### Lattice parameter c and mean nearest-neighbour distance of crystals of space group I4/mcm that contain selenium

Using r2SCAN in GPAW 26.7.0, we obtained the lattice parameter c and mean nearest-neighbour distance of 7 crystals of space group I4/mcm that contain selenium. The table shows them.

```
crystal   c (Å)  mean nearest-neighbour distance (Å)
InAuSe2  6.6245                                 2.76
YTlSe2   7.4565                                 2.94
InSe     6.8064                                 2.81
TlSe     7.0668                                 2.89
GaHgSe2  6.1113                                 2.58
CdPbSe2  7.0840                                 2.84
GaSe     6.2617                                 2.61
```

The mean nearest-neighbour distance is largest for YTlSe2, at 2.94 Å, and smallest for GaHgSe2, at 2.58 Å. Lattice parameter c and mean nearest-neighbour distance mostly rise together. A larger lattice parameter c usually comes with a larger mean nearest-neighbour distance. An exception is CdPbSe2. Its lattice parameter c of 7.0840 Å is larger than the 7.0668 Å of TlSe. Its mean nearest-neighbour distance of 2.84 Å is smaller than the 2.89 Å of TlSe. Along GaSe 2.61 Å, InSe 2.81 Å, TlSe 2.89 Å, the mean nearest-neighbour distance goes up at each step. The series differs in one element, which moves down its group.